Results for effective electron mass and minimum direct gap of crystals of space group Cm that contain arsenic

For 7 crystals of space group Cm that contain arsenic, the effective electron mass and minimum direct gap were calculated with LDA using GPAW 26.7.0, and the values are given below. The crystal structures had been relaxed with r2SCAN before these calculations were made.

| crystal | electron mass (mₑ) | minimum direct gap (eV) |
|---|---|---|
| Al8AsP7 | 0.31 | 1.413 |
| Ga3AsP2 | 0.16 | 0.972 |
| Al3In2As4P | 0.07 | 0.843 |
| Ga4As3F3 | 0.06 | 0.649 |
| AlGa2As3 | 0.04 | 0.627 |
| Ga4As3P | 0.05 | 0.600 |
| AlGa4As5 | 0.04 | 0.577 |

For Al8AsP7 a minimum direct gap of 1.413 eV was obtained, the largest in the set, and for AlGa4As5 one of 0.577 eV, the smallest. Where the minimum direct gap is larger, the effective electron mass is mostly larger too. This tendency is not followed by AlGa2As3 and Ga4As3P. Although AlGa2As3 has the larger minimum direct gap (0.627 eV, compared with 0.600 eV for Ga4As3P), its effective electron mass of 0.04 mₑ is smaller than the 0.05 mₑ of Ga4As3P. The 4 crystals that contain phosphorus have a mean minimum direct gap of 0.957 eV. For the others, the mean is 0.618 eV.